# Crystals that contain gallium compared by band gaps

Using the unnamed code and the HISS+SOC method, we computed the band gaps for 6 crystals that contain gallium, and the table gathers them in one place. Before these calculations, each structure was relaxed with another method, rVV10. Only the mean atomic mass does not come from the calculations, since it is determined by the formula.

```
crystal	structure	mean atomic mass (u)	band gap (eV)
GaTe	Cm	98.66	0.772
Ga2Te2Se	R-3m	94.72	0.000
Ga4Te3Se	Pm	92.58	0.883
Ga2TeSe	Pm	86.50	1.161
Ga4TeSe3	Pm	80.43	1.322
GaSe	R3m	74.35	1.648
```

Of all the crystals in the table, GaSe has the largest band gap, at 1.648 eV, and Ga2Te2Se has the smallest, at 0.000 eV. On the whole, the mean atomic mass and the band gap move in opposite directions: where the mean atomic mass is higher, the band gap is usually smaller. One exception is GaTe. Its mean atomic mass of 98.66 u is higher than the 94.72 u of Ga2Te2Se, but its band gap, at 0.772 eV, is larger than that of Ga2Te2Se, at 0.000 eV.